Calculated surface energy and mean nearest-neighbour distance of films with (11-20) faces

The table below lists the surface energy and mean nearest-neighbour distance of 15 films with (11-20) faces, calculated with PET-OMat-S in UPET.

```
crystal	crystal structure	film	surface energy (J/m²)	mean nearest-neighbour distance (Å)
Al3Cu4(11-20)	R-3m	6.7 Å	1.21	2.52
BaSi2(11-20)	P-3m1	6.1 Å	0.48	2.77
TiNiSi4(11-20)	R-3m	7.3 Å	1.40	2.35
AlIn4P5(11-20)	R3m	8.3 Å	0.59	2.49
GaInP2(11-20)	R-3m	3.8 Å	0.33	2.39
Al3Ga2SbAs4(11-20)	R3m	8.3 Å	0.56	2.49
HfP(11-20)	P6_3/mmc	9.1 Å	1.66	2.53
Zn2SeS(11-20)	R3m	7.9 Å	0.32	2.34
ScVC2(11-20)	R-3m	6.1 Å	2.16	1.99
ZrTaC2(11-20)	R-3m	8.0 Å	3.03	2.18
NiPd(11-20)	WC type	6.8 Å	1.63	2.48
NaBiS2(11-20)	R-3m	6.0 Å	0.62	2.79
TiMoCS(11-20)	P-6m2	8.0 Å	1.64	2.15
MgZrN2(11-20)	R-3m	8.0 Å	2.44	2.15
BaGeF6(11-20)	R-3m	7.5 Å	0.21	1.95
```

At 2.79 Å, the mean nearest-neighbour distance of NaBiS2(11-20) is the largest listed here. The smallest value, 1.95 Å, is that of BaGeF6(11-20). The surface energy does not follow the mean nearest-neighbour distance in any clear way here. A similar mean nearest-neighbour distance does not mean a similar surface energy here: ZrTaC2(11-20) and TiMoCS(11-20) have mean nearest-neighbour distances of 2.18 Å and 2.15 Å, but surface energies of 3.03 J/m² and 1.64 J/m².